# Crystals of four elements, with calculated elastic constant C11, mean nearest-neighbour distance and longitudinal speed of sound

This table gives the elastic constant C11, mean nearest-neighbour distance and longitudinal speed of sound of 13 crystals of four elements. The values come from MACE-MPA-0 calculations run in MACE.

| crystal | structure | C11 (GPa) | mean nearest-neighbour distance (Å) | longitudinal speed of sound (km/s) |
|---|---|---|---|---|
| ScTi2BiO6 | R3 | 224.00 | 2.0569 | 5.896 |
| Hf4Cu3SnO12 | Im-3 | 349.74 | 2.0649 | 6.054 |
| LaV2AgO6 | P4/mmm | 254.50 | 2.0960 | 6.511 |
| Ca2TiRuO6 | P4/mmm | 260.49 | 2.0983 | 7.696 |
| TaNbCrC3 | P3m1 | 523.28 | 2.1550 | 7.407 |
| FeCo4CuS8 | F-43m | 220.75 | 2.1865 | 6.481 |
| ZnCdCu2O4 | P4/mmm | 187.92 | 2.2127 | 5.377 |
| Zr4Nb2CN5 | P-3m1 | 508.84 | 2.2643 | 8.168 |
| Ga3CuP2S2 | P-4m2 | 134.19 | 2.3465 | 5.339 |
| Li2HgSiSe4 | I-42m | 46.44 | 2.4179 | 3.300 |
| AlGa3Sb3As | R3m | 90.97 | 2.6056 | 4.145 |
| AlGa2InSb4 | R3m | 83.07 | 2.7022 | 3.905 |
| Sr2Au2AsP | P-6m2 | 119.42 | 2.8084 | 3.586 |

The largest mean nearest-neighbour distance in the table belongs to Sr2Au2AsP, at 2.8084 Å. The smallest belongs to ScTi2BiO6, at 2.0569 Å. The elastic constant C11 mostly falls as the mean nearest-neighbour distance rises. Crystals with a larger mean nearest-neighbour distance usually show a lower elastic constant C11. TaNbCrC3 and ScTi2BiO6 go against this tendency. TaNbCrC3 has the larger mean nearest-neighbour distance of the two (2.1550 Å against 2.0569 Å). Yet its elastic constant C11 is higher (523.28 GPa against 224.00 GPa).